The table lists the Young's modulus, transverse speed of sound and formation energy of 15 crystals that contain sulfur. All values were calculated with PBEsol in VASP.

\begin{tabular}{lrrr}
\hline
crystal & Young's modulus (GPa) & transverse speed of sound (km/s) & formation energy (eV/atom) \\
\hline
AlGaAg2S4 (I-42m) & 60.0 & 2.24 & -0.610 \\
Sn4TeSeS6 (R3m) & 57.5 & 2.17 & -0.361 \\
KHgS (C2/m) & 28.4 & 1.39 & -0.679 \\
ZrHgS3 (R-3c) & 72.8 & 2.14 & -0.903 \\
Cs2RbKS6 (Cm) & 21.6 & 1.63 & -0.856 \\
Al2TeS2 (I4\_1md) & 48.7 & 2.47 & -0.857 \\
Hg5TeSeS3 (R3m) & 38.7 & 1.34 & -0.149 \\
LaSc2S4Br (P4/mmm) & 41.5 & 2.18 & -1.885 \\
AlCuS2 (I-42d) & 95.2 & 3.18 & -0.839 \\
Zn3CdSe2S2 (Cmm2) & 69.9 & 2.30 & -0.680 \\
Lu2ZnS4 (spinel) & 86.0 & 2.35 & -1.712 \\
Ge4Se3S (P4/mmm) & 121.4 & 3.02 & -0.239 \\
CsCrS2 (R-3m) & 90.5 & 2.77 & -0.881 \\
MgZn2Cd3S6 (P3m1) & 56.3 & 2.22 & -0.790 \\
AlGaTeS2 (P4\_3) & 48.2 & 2.28 & -0.710 \\
\hline
\end{tabular}

Crystals with a higher Young's modulus mostly have a higher transverse speed of sound as well. This is a tendency, not a strict rule. An exception appears with ZrHgS3 and Al2TeS2. Of the two, ZrHgS3 has the higher Young's modulus: 72.8 GPa versus 48.7 GPa. Its transverse speed of sound, however, is lower: 2.14 km/s versus 2.47 km/s. The highest transverse speed of sound in the table is that of AlCuS2. The lowest is that of Hg5TeSeS3.